The table lists the electron affinity, band gap and ionisation energy of 9 films with (111) faces. All values were calculated with PBE in SIESTA.

| crystal | crystal structure | film | electron affinity (eV) | band gap (eV) | ionisation energy (eV) |
|---|---|---|---|---|---|
| CdF2(111) | fluorite | 12.7 Å | 4.97 | 3.057 | 8.0 |
| Si(111) | diamond | 15.7 Å, H-capped | 3.84 | 0.946 | 4.8 |
| Ge3H(111) | – | 10 Å, H-capped, H at the surface | 3.56 | 0.691 | 4.3 |
| Mg2Sn(111) | antifluorite | 15.7 Å | 2.84 | 0.154 | 3.0 |
| PbF2(111) | fluorite | 6.9 Å | 2.04 | 4.494 | 6.5 |
| Na2O(111) | antifluorite | 9.6 Å | 1.03 | 1.716 | 2.7 |
| CaF2(111) | fluorite | 15.6 Å | 0.72 | 6.964 | 7.7 |
| Na2Li8O5(111) | – | 13 Å, Na at the surface | 0.36 | 0.605 | 1.0 |
| C(111) | diamond | 4.1 Å, H-capped | 0.31 | 3.906 | 4.2 |

Of all entries, CdF2(111) shows the highest ionisation energy, 8.0 eV. At the other end is Na2Li8O5(111), with 1.0 eV. A larger band gap usually goes with a higher ionisation energy in this table. The trend fails for PbF2(111) against CdF2(111). Band gap: 4.494 eV and 3.057 eV. Ionisation energy: 6.5 eV and 8.0 eV. The ionisation energy of PbF2(111) is lower despite the larger band gap. Among the 3 crystals that contain fluorine, the mean ionisation energy is 7.4 eV. Among the others it is 3.3 eV.